Results for crystals of space group R3m that contain oxygen: densities

Values of densities for 10 crystals of space group R3m that contain oxygen are given below. They were calculated with VASP 6.6.1 at the PBEsol level. Unlike the other columns, the mean atomic mass follows directly from the formula.

| crystal | mean atomic mass (u) | density (g/cm³) |
|---|---|---|
| CoO | 37 | 5.9 |
| CSO | 20 | 1.5 |
| BaTiO3 | 47 | 6.0 |
| SrO | 52 | 4.0 |
| CsMgBiO3 | 69 | 5.0 |
| Ta3Au2AsO13 | 64 | 5.4 |
| Al2O3 | 20 | 3.7 |
| HfO2 | 70 | 8.4 |
| CrO2 | 28 | 4.6 |
| BiO | 112 | 8.9 |

Of all crystals listed, BiO has the highest density (8.9 g/cm³) and CSO the lowest (1.5 g/cm³). The mean atomic mass and the density tend to increase together in this table. An exception: CsMgBiO3 has a higher mean atomic mass than BaTiO3 (69 u against 47 u), yet its density of 5.0 g/cm³ is lower than the 6.0 g/cm³ of BaTiO3. Density equals mean atomic mass over volume per atom. For CsMgBiO3 the mass is larger, but the volume per atom is also larger: 22.8 Å³ compared with 12.8 Å³ for BaTiO3. The volume wins, so CsMgBiO3 is less dense.